**A table of crystals of three elements with their minimum direct gap, effective hole mass and effective electron mass**

We calculated the minimum direct gap, effective hole mass and effective electron mass of 9 crystals of three elements with LDA in GPAW 26.7.0, and the table collects the results. The geometries come from an earlier relaxation with PBE+D3(BJ).

| crystal | minimum direct gap (eV) | hole mass (mₑ) | electron mass (mₑ) |
|---|---|---|---|
| B2PN (P-6m2) | 0.46 | 0.103 | 0.3 |
| Ga3InSe4 (Cm) | 0.36 | 0.117 | 0.1 |
| Ga3SeS2 (C2/m) | 0.99 | 0.280 | 0.1 |
| WSeS (R3m) | 1.80 | 0.709 | 0.5 |
| Pt2SnS6 (P-31m) | 0.86 | 0.717 | 0.7 |
| Mo4Se3S5 (P3m1) | 0.82 | 0.956 | 0.7 |
| BiSbI6 (P312) | 1.76 | 0.962 | 0.3 |
| Pd3P2S8 (P-3m1) | 1.50 | 1.195 | 1.0 |
| YBiI6 (R3) | 2.74 | 1.412 | 2.0 |

YBiI6 has the largest minimum direct gap in the table, 2.74 eV, and Ga3InSe4 the smallest, 0.36 eV. A larger minimum direct gap tends to go with a larger effective hole mass in this table.

The tendency does not hold for Ga3SeS2 and Mo4Se3S5. Although Ga3SeS2 has the larger minimum direct gap, 0.99 eV compared with 0.82 eV, its effective hole mass of 0.280 mₑ is smaller than the 0.956 mₑ of Mo4Se3S5. Another exception is WSeS compared with Pd3P2S8. Although WSeS has the larger minimum direct gap, 1.80 eV against 1.50 eV for Pd3P2S8, it has a smaller effective hole mass: 0.709 mₑ against 1.195 mₑ.